This table holds calculated values of the elastic constant C44, shear modulus and volume per atom for 7 crystals with the bcc structure, obtained with rev-vdW-DF2 in CP2K 2026.2.

| crystal | C44 (GPa) | shear modulus (GPa) | volume per atom (Å³) |
|---|---|---|---|
| Mo | 100 | 119.0 | 15.732 |
| W | 148 | 154.6 | 15.929 |
| Ta | 73 | 65.6 | 17.983 |
| Nb | 14 | 25.8 | 18.022 |
| Li | 12 | 5.1 | 20.849 |
| Tl | 12 | 7.1 | 30.514 |
| Rb | 2 | 1.0 | 86.973 |

- Rb has the largest volume per atom in the table, 86.973 Å³, and Mo has the smallest, 15.732 Å³.
- In most cases, a crystal with a larger volume per atom has a lower elastic constant C44.
- The tendency does not hold for W and Mo. With 15.929 Å³ against 15.732 Å³, W has the larger volume per atom, yet its elastic constant C44 is higher: 148 GPa against 100 GPa.